Listed below are 11 films that contain oxygen with their mean nearest-neighbour distance and surface energy. The values were calculated in SevenNet 0.13.0 at the SevenNet-l3i5 level.

| crystal | crystal structure | film | mean nearest-neighbour distance (Å) | surface energy (J/m²) |
|---|---|---|---|---|
| Al2O3(100) | C2/m | 5.7 Å | 1.7991 | 0.592 |
| TeO3(100) | Pnma | 5.3 Å | 1.8777 | 1.008 |
| HfTiO4(100) | I-4m2 | 5.8 Å | 1.9023 | 0.742 |
| LiNbO3(11-20) | R3c | 10.3 Å | 1.9041 | 0.905 |
| LaInCu2O4(010) | C2/m | 5.5 Å | 1.9195 | 0.668 |
| ZnO(110) | zinc blende | 6.5 Å | 1.9325 | 0.880 |
| MgZnO2(100) | Pmn2_1 | 8.2 Å | 1.9455 | 1.099 |
| IrO2(100) | rutile | 11.4 Å | 1.9638 | 1.730 |
| SnO2(001) | P4_2/mnm | 6.4 Å | 2.0092 | 1.609 |
| ZrO2(100) | Pca2_1 | 8.0 Å | 2.0322 | 1.032 |
| YScO3(11-20) | R3c | 11.1 Å | 2.1009 | 1.188 |

In most cases, a higher surface energy went with a larger mean nearest-neighbour distance. One counterexample was TeO3(100), whose surface energy of 1.008 J/m² was higher than that of LaInCu2O4(010), at 0.668 J/m². Its mean nearest-neighbour distance, 1.8777 Å, was nevertheless smaller than the 1.9195 Å found for LaInCu2O4(010). The largest mean nearest-neighbour distance in the table, 2.1009 Å, was found for YScO3(11-20). The smallest, 1.7991 Å, was found for Al2O3(100).